Crystals that contain molybdenum: calculated mean nearest-neighbour distance and formation energy

For 6 crystals that contain molybdenum, the mean nearest-neighbour distance and formation energy given below were obtained from r2SCAN calculations performed in GPAW. The mean atomic mass follows from the formula alone and was not calculated.

<table>
<tr><th>crystal</th><th>structure</th><th>mean atomic mass (u)</th><th>mean nearest-neighbour distance (Å)</th><th>formation energy (eV/atom)</th></tr>
<tr><td>NbMoB4</td><td>P6/mmm</td><td>38.7</td><td>1.9922</td><td>−0.51</td></tr>
<tr><td>HfTiMo2N2</td><td>Pm</td><td>74.4</td><td>2.1127</td><td>−0.94</td></tr>
<tr><td>WMo2N3</td><td>P-3m1</td><td>69.6</td><td>2.1654</td><td>−0.41</td></tr>
<tr><td>NiPd2MoGe2</td><td>P-4m2</td><td>85.5</td><td>2.4844</td><td>−0.13</td></tr>
<tr><td>Cu5Mo</td><td>R-3c</td><td>68.9</td><td>2.5588</td><td>0.31</td></tr>
<tr><td>WMoSi4</td><td>Cmme</td><td>65.4</td><td>2.5886</td><td>−0.38</td></tr>
</table>

The mean nearest-neighbour distance of WMoSi4, 2.5886 Å, is the largest mean nearest-neighbour distance in the set. At the other end lies NbMoB4, with 1.9922 Å. The data show a tendency for the mean nearest-neighbour distance to be larger in crystals whose formation energy is higher. NbMoB4 and HfTiMo2N2 depart from this tendency. NbMoB4 has the higher formation energy (−0.51 eV/atom against −0.94 eV/atom), yet its mean nearest-neighbour distance (1.9922 Å) is smaller than that of HfTiMo2N2 (2.1127 Å).